# Crystals of space group P-43m: band gap and effective hole mass

The values of band gap and effective hole mass shown here for 6 crystals of space group P-43m were obtained from calculations with LDA, run in PySCF 2.15.1. Before these calculations, all structures were relaxed with PBEsol. It is worth remembering that LDA usually gives band gaps smaller than those found by measurement.

| crystal | band gap (eV) | hole mass (mₑ) |
|---|---|---|
| Ga3BP4 | 1.1 | 0.31 |
| SiC7 | 2.8 | 0.42 |
| Si3Ge5 | 0.3 | 0.13 |
| Si3C5 | 1.4 | 0.48 |
| Cd4Te3Se | 0.4 | 0.11 |
| GaB3P4 | 0.4 | 0.24 |

The largest effective hole mass in the table belongs to Si3C5 (0.48 mₑ), the smallest to Cd4Te3Se (0.11 mₑ). On the whole, effective hole mass and band gap rise together in this table: where the effective hole mass is larger, the band gap is mostly larger too. The comparison of Si3Ge5 with Cd4Te3Se runs against the tendency: the effective hole mass of Si3Ge5 is larger (0.13 mₑ against 0.11 mₑ), whereas its band gap is smaller (0.3 eV against 0.4 eV).